**Calculated substitution energy and change in volume per atom of arsenic-doped crystals**

Below you will find 9 arsenic-doped crystals. Their substitution energy and change in volume per atom were computed with r2SCAN in VASP.

```
crystal    crystal structure                      defect  substitution energy (eV)  change in volume (%)
Hf2Ge                 I4/mcm  As-doped, cell of 24 atoms                    -0.586                -0.178
ThRu2Ge2              I4/mmm  As-doped, cell of 25 atoms                    -0.315                 0.023
TiSb2                 I4/mcm  As-doped, cell of 24 atoms                    -0.106                -1.308
Si3C                    P3m1  As-doped, cell of 32 atoms                     0.211                 5.255
Si9Ge                    R3m  As-doped, cell of 40 atoms                     0.434                 0.068
Si2Ge                   P3m1  As-doped, cell of 24 atoms                     0.548                 0.283
Ta3S5                     P1  As-doped, cell of 32 atoms                     2.182                 0.548
Be3CdSeS3               P3m1  As-doped, cell of 32 atoms                     2.490                 0.379
Zn5CdS6                 P3m1  As-doped, cell of 36 atoms                     2.548                 0.626
```

Among these crystals, As-doped Zn5CdS6 has the highest substitution energy (2.548 eV) and As-doped Hf2Ge the lowest (-0.586 eV). Crystals with a larger change in volume per atom tend to have a higher substitution energy as well, though not in every case.

An example that breaks the pattern: As-doped Si3C (change in volume per atom 5.255 %, substitution energy 0.211 eV) and As-doped Be3CdSeS3 (change in volume per atom 0.379 %, substitution energy 2.490 eV). Although the change in volume per atom of As-doped Si3C is larger, its substitution energy is lower. The 3 crystals that contain sulfur have a mean substitution energy of 2.407 eV. For the others the mean is 0.031 eV.

These are neutral defects. Atoms removed or added are exchanged with the pure elements, and the energies refer to that.